Table 1 gives calculated values of effective electron mass and mean nearest-neighbour distance for 10 crystals that contain aluminium. The calculations used r2SCAN and were run in VASP. The mean atomic mass requires no calculation beyond the formula of each crystal.

```
crystal                    electron mass (mₑ)  mean atomic mass (u)  mean nearest-neighbour distance (Å)
AlB2As3 (Imm2)                          0.346                    46                               2.1422
ScAlN2 (C2/m)                           0.385                    25                               2.1076
Al6Sb4AsP (Pm)                          0.217                    63                               2.5299
Al3Ga3AsP5 (P3m1)                       0.317                    43                               2.3748
AlSbO3 (cubic perovskite)               0.173                    39                               2.0133
ScAl2GaO6 (Pmma)                        0.503                    26                               1.8765
Ta3NbAl4O16 (Immm)                      0.959                    42                               1.9381
AlGaInSb3 (Pm)                          0.044                    96                               2.6908
AlGa2InSb4 (P-42m)                      0.038                    96                               2.6922
Al3InSb3As (Cm)                         0.121                    79                               2.6003
```

- The data show a tendency for the mean atomic mass and the mean nearest-neighbour distance to move together. A crystal with a higher mean atomic mass mostly has a larger mean nearest-neighbour distance.
- Ta3NbAl4O16 runs against this tendency when compared with ScAlN2. Its mean atomic mass is higher, with 42 u as opposed to 25 u. Its mean nearest-neighbour distance, however, is smaller, with 1.9381 Å as opposed to 2.1076 Å.
- At 2.6922 Å, the mean nearest-neighbour distance of AlGa2InSb4 is the largest in the set. At 1.8765 Å, that of ScAl2GaO6 is the smallest.

Such results say nothing about whether each crystal can actually be made. Some of the crystals have so far been described only on paper.